## Calculated effective electron mass and band gap of crystals that contain oxygen

Using r2SCAN in VASP 6.6.1, the effective electron mass and band gap were calculated for 6 crystals that contain oxygen, and these values make up the table below. These calculations start from crystal structures which had been relaxed with PBE+D3(BJ) beforehand.

```
crystal   structure  electron mass (mₑ)  band gap (eV)
CdMoTeO6    P-42_1m               1.569           3.41
CdSnO2         Imma               0.825           0.78
WMoO4         P-6m2               0.645           0.56
ZrTe2O8       P-3m1               0.600           3.19
ScInO3         P3m1               0.316           1.56
ZnO       rock salt               0.208           1.47
```

At 3.41 eV, the band gap of CdMoTeO6 is the largest in the table, whereas WMoO4 has the smallest band gap, with 0.56 eV. Knowing the band gap of a crystal in this table does not give a clear indication of its effective electron mass.